Computed density of states near the Fermi level and Fermi velocity for crystals of two elements

For 9 crystals of two elements, the density of states near the Fermi level and Fermi velocity were obtained from PBEsol+SOC calculations in Elk and are collected in the following table. The atomic positions and cell parameters had been optimized with PBE before these calculations were performed. No calculation is involved in the mean atomic mass, which is fixed by the formula of each compound.

```
crystal    structure  DOS within 0.2 eV of the Fermi level (states/eV per atom)  mean Fermi velocity (×10⁵ m/s)  mean atomic mass (u)
CdCu       CsCl type                                                       0.27                          13.758                  88.0
HfN        rock salt                                                       0.31                          10.615                  96.2
TaN        rock salt                                                       0.42                           9.186                  97.5
LiCu       CsCl type                                                       0.30                           9.134                  35.2
GaAs       NiAs type                                                       0.45                           7.832                  72.3
SnPb     zinc blende                                                       0.18                           7.522                 163.0
HfAl          P4/mmm                                                       0.76                           5.001                 102.7
TiAl          P4/mmm                                                       0.91                           3.682                  37.4
TiNi          P4/nmm                                                       1.24                           1.931                  53.3
```

A higher Fermi velocity is generally accompanied by a lower density of states near the Fermi level, although the trend is not strict. This tendency does not hold for HfN and SnPb. Although HfN has the higher Fermi velocity of the two (10.615 ×10⁵ m/s against 7.522 ×10⁵ m/s), its density of states near the Fermi level, 0.31 states/eV per atom, is higher than that of SnPb, 0.18 states/eV per atom. The Fermi velocity ranges from 1.931 ×10⁵ m/s for TiNi to 13.758 ×10⁵ m/s for CdCu.